**Calculated formation energy and density of states near the Fermi level of crystals that contain ruthenium**

The formation energy and density of states near the Fermi level of 15 crystals that contain ruthenium were calculated with PBEsol by means of GPAW. The values are reported in the table below.

| crystal | structure | formation energy (eV/atom) | DOS within 0.2 eV of the Fermi level (states/eV per atom) |
|---|---|---|---|
| TiRuPb2O6 | I4/m | -1.6884 | 0.315 |
| RuBiO3 | R3m | -0.8873 | 0.596 |
| Zr2NbRu3Si3 | Amm2 | -0.8771 | 0.606 |
| NiPd2RuGe4 | Pm | -0.4111 | 0.308 |
| NiRuGe2 | P2_1/m | -0.3213 | 0.421 |
| AlCuRu | I4mm | -0.1524 | 0.980 |
| Ru3SnC | Pm-3m | 0.0157 | 0.327 |
| CoRuWMo | Pmmm | 0.0265 | 0.836 |
| Ru2SiPb | P2_1 | 0.0512 | 0.665 |
| NiRu2 | C2/m | 0.0853 | 1.202 |
| CoRu2Mo | P-6m2 | 0.1310 | 1.105 |
| CoRu | P4/nmm | 0.1512 | 1.328 |
| Co3Ru2Mo | P3m1 | 0.1651 | 1.155 |
| ZnFe2Ru | Heusler | 0.2001 | 1.178 |
| CdFe2Ru | Heusler | 0.4009 | 1.265 |

In general, a higher density of states near the Fermi level is accompanied by a higher formation energy, although the relation is not strict. An exception is provided by Zr2NbRu3Si3 and Ru3SnC. The density of states near the Fermi level is higher for Zr2NbRu3Si3, at 0.606 states/eV per atom compared with 0.327 states/eV per atom, yet the formation energy of Zr2NbRu3Si3 is lower, at -0.8771 eV/atom compared with 0.0157 eV/atom. Of all entries, the formation energy of CdFe2Ru is the highest, with 0.4009 eV/atom. The formation energy of TiRuPb2O6 is the lowest, with -1.6884 eV/atom.